Below are the maximum zone-centre phonon frequency without LO shift and elastic constant C11 of 12 crystals of space group P3m1. All values come from rVV10 calculations run in the unnamed code.

| crystal | max. phonon at Γ, no LO shift (cm⁻¹) | C11 (GPa) |
|---|---|---|
| Ga3InTe4 | 259.3 | 59.70 |
| ScGe2SbTe5 | 219.0 | 77.31 |
| Ga3InS4 | 330.5 | 94.40 |
| Mo4Te3Se3S2 | 391.4 | 139.82 |
| Ga3InSe4 | 280.7 | 77.00 |
| Re4Te5S3 | 349.3 | 77.03 |
| GeSnSeS3 | 332.9 | 111.11 |
| Mo4Te5S3 | 382.4 | 141.48 |
| V2TeSe2S | 327.3 | 91.83 |
| Ga4TeSeS2 | 302.7 | 85.44 |
| W4Te5S3 | 366.9 | 156.10 |
| TiSnSe2S2 | 318.9 | 112.47 |

As a rule, the maximum zone-centre phonon frequency without LO shift rises as the elastic constant C11 rises, although individual crystals deviate. Compare TiSnSe2S2 and Re4Te5S3: the elastic constant C11 is 112.47 GPa for TiSnSe2S2 and 77.03 GPa for Re4Te5S3, so TiSnSe2S2 has the higher elastic constant C11. Its maximum zone-centre phonon frequency without LO shift is nevertheless lower, at 318.9 cm⁻¹ against 349.3 cm⁻¹. Across the table, W4Te5S3 is at the top end of the elastic constant C11 range with 156.10 GPa, and Ga3InTe4 is at the bottom end with 59.70 GPa.